The table lists the work function, surface energy and density of states near the Fermi level of 10 films with (001) faces, calculated with LDA in SIESTA 5.4.2.

| crystal | crystal structure | film | work function (eV) | surface energy (J/m²) | DOS within 0.2 eV of the Fermi level (states/eV per atom) |
|---|---|---|---|---|---|
| Ru(001) | fcc | 9.4 Å | 4.98 | 3.8 | 1.47 |
| Pt2Mo(001) | Immm | 8.3 Å | 5.43 | 3.1 | 0.89 |
| Ta2VC3(001) | Immm | 4.6 Å | 4.11 | 4.3 | 0.69 |
| Ni3Sn4(001) | C2/m | 5.0 Å | 4.44 | 1.3 | 0.68 |
| MoB(001) | Cmcm | 10.7 Å | 4.45 | 4.1 | 0.60 |
| NiSb2(001) | Pnnm | 5.8 Å | 4.63 | 1.3 | 0.54 |
| CrGeTe2(001) | Pnnm | 6.1 Å | 4.65 | 0.7 | 0.51 |
| Al5Co2(001) | C2/m | 11.9 Å | 3.83 | 1.6 | 0.49 |
| LiZn(001) | Fd-3m | 7.4 Å | 2.93 | 1.4 | 0.47 |
| Li4RhH4(001) | I4/m | 4.1 Å | 2.87 | 0.9 | 0.23 |

A larger work function generally goes with a higher density of states near the Fermi level. CrGeTe2(001) and Ta2VC3(001) run against this tendency. CrGeTe2(001) has the larger work function, 4.65 eV against 4.11 eV, but its density of states near the Fermi level, 0.51 states/eV per atom, is lower than the 0.69 states/eV per atom of Ta2VC3(001).